### Notes on maximum atomic spin moment and density of states near the Fermi level in single layers

Below are 6 single layers with their maximum atomic spin moment and density of states near the Fermi level. All values were calculated in VASP at the r2SCAN+rVV10 level. These calculations use geometries relaxed earlier with PBE.

```
crystal   max. spin moment of an atom (μB)  DOS within 0.2 eV of the Fermi level (states/eV per atom)
VSnSe2S2                             1.296                                                       0.42
VPtSe2S2                             1.347                                                       0.34
TiVS4                                1.175                                                       0.31
ZrVS4                                1.225                                                       0.31
VSnS4                                1.115                                                       0.31
ReW2SeS5                             0.781                                                       0.23
```

Range of maximum atomic spin moment: from 0.781 μB for ReW2SeS5 up to 1.347 μB for VPtSe2S2. The maximum atomic spin moment broadly follows the density of states near the Fermi level: a higher density of states near the Fermi level usually comes with a larger maximum atomic spin moment. VSnSe2S2 goes against this: its density of states near the Fermi level is higher than that of VPtSe2S2 (0.42 states/eV per atom against 0.34 states/eV per atom), yet its maximum atomic spin moment of 1.296 μB is smaller than the 1.347 μB of VPtSe2S2.